### Results for crystals of space group C222_1: band gap and mean nearest-neighbour distance

Calculated with PBEsol in VASP 6.6.1, the band gap and mean nearest-neighbour distance of 14 crystals of space group C222_1 are collected in the table below.

| crystal | band gap (eV) | mean nearest-neighbour distance (Å) |
|---|---|---|
| Na2HgSiO4 | 1.628 | 1.875 |
| SnO2 | 2.155 | 1.937 |
| SrMnO3 | 0.471 | 1.994 |
| GeSnF4 | 3.435 | 2.015 |
| SiS2 | 2.523 | 2.135 |
| Al3AsP2 | 1.369 | 2.385 |
| AlGaInP3 | 1.452 | 2.396 |
| MgZnCdS3 | 2.007 | 2.402 |
| TlFeNiTeS | 0.000 | 2.469 |
| AlIn2Sb3 | 0.234 | 2.724 |
| Ba2SiGe3 | 0.000 | 2.738 |
| ScGaSb2 | 0.000 | 2.814 |
| YGaSb2 | 0.000 | 2.857 |
| LaGaSb2 | 0.000 | 2.909 |

As the band gap increases, the mean nearest-neighbour distance mostly decreases. MgZnCdS3 and SrMnO3 run against this tendency: MgZnCdS3 has the larger band gap (2.007 eV against 0.471 eV), yet its mean nearest-neighbour distance is larger, 2.402 Å against 1.994 Å. At 2.909 Å, the mean nearest-neighbour distance of LaGaSb2 is the largest in the set, and at 1.875 Å, that of Na2HgSiO4 is the smallest.

These calculations say nothing about whether each crystal can be made, and some of them exist only on paper.